We calculated maximum atomic spin moments for 17 crystals of space group P-3m1 that contain cobalt. The method was PBEsol. The program was Quantum ESPRESSO 7.5. The results are listed below. The mean atomic mass follows directly from the formula of each crystal.

<table>
<tr><th>crystal</th><th>max. spin moment of an atom (μB)</th><th>mean atomic mass (u)</th></tr>
<tr><td>MnCoAg2O4</td><td>2.0</td><td>49</td></tr>
<tr><td>CoNi2</td><td>1.8</td><td>59</td></tr>
<tr><td>MnCoTe2</td><td>3.4</td><td>92</td></tr>
<tr><td>CoIr2Ru3</td><td>1.4</td><td>124</td></tr>
<tr><td>Fe3Co2Ni</td><td>2.7</td><td>57</td></tr>
<tr><td>FeCoPd</td><td>2.9</td><td>74</td></tr>
<tr><td>Fe3Co6Si2Ge</td><td>2.8</td><td>54</td></tr>
<tr><td>CoCuPd</td><td>1.8</td><td>76</td></tr>
<tr><td>Mg4CdCoO6</td><td>2.5</td><td>30</td></tr>
<tr><td>Al2Co</td><td>0.6</td><td>38</td></tr>
<tr><td>CoNiPd</td><td>1.9</td><td>75</td></tr>
<tr><td>MnFe3Co2</td><td>2.6</td><td>57</td></tr>
<tr><td>Co2Ir</td><td>1.8</td><td>103</td></tr>
<tr><td>Co2NiCu3</td><td>1.6</td><td>61</td></tr>
<tr><td>TiAl2Co3</td><td>0.4</td><td>46</td></tr>
<tr><td>Mn2CoNiSi2</td><td>2.4</td><td>47</td></tr>
<tr><td>FeCo2</td><td>2.4</td><td>58</td></tr>
</table>

Sorting by mean atomic mass gives no clear order in maximum atomic spin moment. The maximum atomic spin moment ranges from 0.4 μB for TiAl2Co3 to 3.4 μB for MnCoTe2. The mean maximum atomic spin moment is 2.7 μB for the 5 crystals that contain iron. For the remaining crystals it is 1.8 μB.